### Worked example: defect formation energy and density of states near the Fermi level of hafnium vacancies

The defect formation energy and density of states near the Fermi level of 8 hafnium vacancies were calculated with PBEsol in CP2K 2026.2, and the results are collected in the following table.

| crystal | crystal structure | defect | defect formation energy (eV) | DOS within 0.4 eV of the Fermi level (states/eV per atom) |
|---|---|---|---|---|
| ZrHf | WC type | Hf vacancy, +3% biaxial strain in the (0001) plane, cell of 35 atoms | 2.454 | 0.99 |
| ZrHfN2 | P4/nmm | Hf vacancy, cell of 31 atoms | 3.157 | 0.26 |
| HfTiGa4 | I-4m2 | Hf vacancy, cell of 23 atoms | 2.323 | 0.38 |
| ZrHfC2 | R-3m | Hf vacancy, cell of 31 atoms | 10.306 | 0.29 |
| ZrHfCN | R3m | Hf vacancy, cell of 27 atoms | 6.285 | 0.17 |
| Hf3TiN4 | Pm-3m | Hf vacancy, cell of 31 atoms | 3.397 | 0.35 |
| HfN | NiAs type | Hf vacancy, cell of 35 atoms | 0.167 | 0.24 |
| HfTi3CN | Amm2 | Hf vacancy, cell of 23 atoms | 4.846 | 0.68 |

The defect formation energy is highest for the Hf vacancy in ZrHfC2, at 10.306 eV, and lowest for the Hf vacancy in HfN, at 0.167 eV. In this set of crystals, knowing the defect formation energy tells us little about the density of states near the Fermi level.